Density and mean nearest-neighbour distance of crystals of three elements

Here we compare density and mean nearest-neighbour distance for 10 crystals of three elements. The values come from calculations with r2SCAN+rVV10, run in VASP. The formula fixes the mean atomic mass. It is not an output of the calculations.

\begin{tabular}{lrrr}
\hline
crystal & mean atomic mass (u) & density (g/cm³) & mean nearest-neighbour distance (Å) \\
\hline
NbPtSe4 (P2/m) & 101 & 7.370 & 2.549 \\
MgHgTe2 (P-4m2) & 120 & 5.838 & 2.796 \\
MgSnSe2 (P4mm) & 75 & 4.540 & 2.661 \\
GaAlN2 (P3m1) & 31 & 4.766 & 1.903 \\
Si4Sn3C (Pm) & 60 & 4.568 & 2.236 \\
Pb2TeSe (Pmn2\_1) & 155 & 8.066 & 3.065 \\
InBiSb (P6\_3/mmc) & 149 & 8.459 & 3.174 \\
GaInS2 (P-6m2) & 62 & 4.332 & 2.430 \\
Na2ClF (P4/mmm) & 25 & 2.409 & 2.575 \\
LaLuS2 (P4/mmm) & 94 & 7.011 & 2.816 \\
\hline
\end{tabular}

Compare the two ends. InBiSb shows the largest mean nearest-neighbour distance, 3.174 Å. GaAlN2 shows the smallest mean nearest-neighbour distance, 1.903 Å. Crystals with a higher mean atomic mass mostly have a larger mean nearest-neighbour distance as well. The trend is not strict.

Take NbPtSe4 and MgSnSe2. NbPtSe4 has the higher mean atomic mass, 101 u against 75 u. But its mean nearest-neighbour distance is smaller, 2.549 Å against 2.661 Å. This is not the only exception. Si4Sn3C has a higher mean atomic mass than Na2ClF, at 60 u against 25 u. But the mean nearest-neighbour distance of Si4Sn3C is smaller than that of Na2ClF: 2.236 Å compared with 2.575 Å.